None of the values below were measured. The volume per atom and density of these 9 crystals that contain selenium were calculated with PET-OMat-S in UPET. The mean atomic mass is not a result of the calculations. It follows directly from the chemical formula.

```
crystal     structure  mean atomic mass (u)  volume per atom (Å³)  density (g/cm³)
Pb5Te4Se       I4/mmm                162.54                  34.4             7.84
Pb3TeSe2         Immm                151.19                  31.8             7.89
MnCdTeSe          R3m                 93.48                  30.7             5.06
InHgPSe           R3m                106.34                  28.4             6.23
HfSe2        P4_2/nmc                112.14                  24.2             7.70
Li2TaNbSe6       P4/m                 76.16                  23.5             5.38
Pt2Sn2SeS7         Cm                 77.58                  23.3             5.52
Nb2SeS          P-6m2                 74.21                  16.8             7.32
Fe2TeSe          R-3m                 79.57                  16.5             8.02
```

Where the volume per atom is larger, the mean atomic mass is mostly higher too. MnCdTeSe and HfSe2 go against this tendency. MnCdTeSe has the larger volume per atom (30.7 Å³ against 24.2 Å³), yet its mean atomic mass is lower than that of HfSe2: 93.48 u compared with 112.14 u. Pb5Te4Se tops the list for volume per atom with 34.4 Å³, while Fe2TeSe comes last with 16.5 Å³.